Computed ionisation energy, electron affinity and band gap of selected films that contain lead

The table below lists the ionisation energy, electron affinity and band gap of 13 films that contain lead, calculated with HSE06 in VASP. Before these calculations, the structures were relaxed with PBEsol.

| crystal | crystal structure | film | ionisation energy (eV) | electron affinity (eV) | band gap (eV) |
|---|---|---|---|---|---|
| SrPbF4(001) | – | 8 Å, Sr at the surface | 7.31 | 1.4 | 5.90 |
| SnPb4Se5(010) | R-3m | 4.3 Å | 5.03 | 3.1 | 1.91 |
| Ba2PbSe3(001) | – | 9 Å, Ba at the surface | 4.08 | 2.2 | 1.84 |
| Sr2PbSe3(001) | – | 9 Å, Sr at the surface | 4.48 | 2.7 | 1.81 |
| Ba6Sr5Pb4S15(100) | – | 11 Å, Pb at the surface | 5.10 | 3.5 | 1.63 |
| GePbSeS(100) | Pmn2_1 | 8.0 Å | 5.04 | 3.6 | 1.42 |
| CdPbS2(100) | Pmn2_1 | 5.8 Å | 5.38 | 4.0 | 1.40 |
| CdPb3S4(11-20) | R-3m | 10.2 Å | 5.02 | 3.9 | 1.15 |
| Pb2SeS(100) | Pmn2_1 | 6.4 Å | 4.73 | 3.7 | 1.06 |
| EuPb2S3(001) | – | 9 Å, Pb at the surface | 3.85 | 3.0 | 0.89 |
| SnPbSeS(11-20) | R3m | 10.5 Å | 4.57 | 3.8 | 0.76 |
| SnPb2Te2Se(10-10) | P-3m1 | 15.4 Å | 4.58 | 3.8 | 0.76 |
| Hg2Pb3Te5(11-20) | – | 11 Å, Hg at the surface | 5.12 | 4.5 | 0.67 |

In general, the electron affinity tends to be smaller where the band gap is larger, though not in every case. For GePbSeS(100) (band gap 1.42 eV, electron affinity 3.6 eV) and EuPb2S3(001) (band gap 0.89 eV, electron affinity 3.0 eV), the tendency fails: the larger band gap belongs to GePbSeS(100), yet its electron affinity is larger. The tendency is broken again by CdPbS2(100) and SnPbSeS(11-20). With 1.40 eV, the band gap of CdPbS2(100) is larger than the 0.76 eV of SnPbSeS(11-20), whereas its electron affinity is larger, at 4.0 eV compared with 3.8 eV.